A table of bulk modulus and elastic constant C44 for crystals that contain oxygen

For 8 crystals that contain oxygen, the bulk modulus and elastic constant C44 were calculated with PBE in VASP, and the table gathers the results.

```json
[
  {"crystal": "Mg3SeO2 (P-3m1)", "bulk modulus (GPa)": 101.6, "C44 (GPa)": 62},
  {"crystal": "CsLiCrO4 (F-43m)", "bulk modulus (GPa)": 34.3, "C44 (GPa)": 19},
  {"crystal": "LiAgO (P4/mmm)", "bulk modulus (GPa)": 77.3, "C44 (GPa)": 19},
  {"crystal": "CsLiTeO4 (I-4)", "bulk modulus (GPa)": 23.1, "C44 (GPa)": 8},
  {"crystal": "SiO2 (Fd-3m)", "bulk modulus (GPa)": 145.4, "C44 (GPa)": 81},
  {"crystal": "Sr3LiNbO6 (R-3c)", "bulk modulus (GPa)": 92.7, "C44 (GPa)": 40},
  {"crystal": "YAlO3 (R32)", "bulk modulus (GPa)": 171.3, "C44 (GPa)": 69},
  {"crystal": "BaNaTiBiO6 (F-43m)", "bulk modulus (GPa)": 132.6, "C44 (GPa)": 64}
]
```

Crystals with a higher elastic constant C44 tend to have a higher bulk modulus as well. One pair that goes against it is SiO2 and YAlO3. Although SiO2 has the higher elastic constant C44, 81 GPa compared with 69 GPa, its bulk modulus of 145.4 GPa is lower than the 171.3 GPa of YAlO3.